Using PBE in Quantum ESPRESSO, I worked out the maximum gap near the Fermi level and substitution energy for 11 gallium-doped crystals, and these calculated values make up the table below.

```
crystal     crystal structure                                                               defect  max. gap near the Fermi level (eV)  substitution energy (eV)
SiO2                      R32                                           Ga-doped, cell of 27 atoms                                 5.0                       5.6
Si3N4                   Fd-3m                                           Ga-doped, cell of 28 atoms                                 3.4                       3.2
MgZnSiGeO6                 R3                                           Ga-doped, cell of 40 atoms                                 2.9                       4.5
Li2Al3AgO6               C2/m                                           Ga-doped, cell of 36 atoms                                 2.3                       3.0
HfGeO4                   Cmmm                                           Ga-doped, cell of 24 atoms                                 2.0                       0.9
SnO2                     Cmmm  Ga-doped, −2.4% biaxial strain in the (110) plane, cell of 24 atoms                                 1.2                       1.3
MgZn3O4                  P3m1                                           Ga-doped, cell of 32 atoms                                 1.1                      -0.1
ZnSiN2                    R3m                                           Ga-doped, cell of 28 atoms                                 0.8                       0.3
ZnCdSnO4                 Pmma                                           Ga-doped, cell of 28 atoms                                 0.8                       1.4
Si2Ge                   P-3m1                                           Ga-doped, cell of 24 atoms                                 0.4                       0.4
Si3Ge                      Pm                                           Ga-doped, cell of 24 atoms                                 0.3                       0.5
```

Broadly speaking, the substitution energy and the maximum gap near the Fermi level rise together, though there are some exceptions. Ga-doped Si3Ge goes against this. Its substitution energy is higher than that of Ga-doped MgZn3O4 (0.5 eV against -0.1 eV), yet its maximum gap near the Fermi level is smaller (0.3 eV against 1.1 eV). Ga-doped SiO2 comes out with the largest maximum gap near the Fermi level in the table, 5.0 eV, whilst Ga-doped Si3Ge has the smallest maximum gap near the Fermi level, 0.3 eV.

In these results the defects are neutral, and the energies correspond to atoms being exchanged with the pure elements.